Results for crystals of space group P-43m that contain tellurium: band gap and lattice parameter a

For 8 crystals of space group P-43m that contain tellurium, the table reports the band gap and lattice parameter a as calculated with revTPSS in VASP 6.6.1. The mean atomic mass does not come from the calculations. It follows from the formula.

```
crystal   band gap (eV)  mean atomic mass (u)   a (Å)
CdHg3Te4          0.000                 153.1  6.5747
Hg4Te3Se          0.000                 158.0  6.4903
MgHg3Te4          0.153                 142.1  6.5536
Cd3HgTe4          0.459                 131.0  6.5607
Cd4Te3Se          0.752                 113.9  6.4583
Zn4Te3Se          1.277                  90.4  5.9823
Be4Te3Se          2.000                  62.2  5.5301
Mg4Te3Se          2.353                  69.9  6.3504
```

Crystals with a higher mean atomic mass tend to have a larger lattice parameter a as well, though not in every case. Hg4Te3Se runs against this trend. Its mean atomic mass is higher than that of Cd3HgTe4 (158.0 u against 131.0 u), yet its lattice parameter a is smaller (6.4903 Å against 6.5607 Å). Among the crystals that contain mercury, 4 in number, the lattice parameter a averages 6.5448 Å. Among the rest it averages 6.0803 Å. In the series Zn4Te3Se 5.9823 Å, Cd4Te3Se 6.4583 Å, Hg4Te3Se 6.4903 Å, one element moves down its group of the periodic table, and the lattice parameter a rises at each step.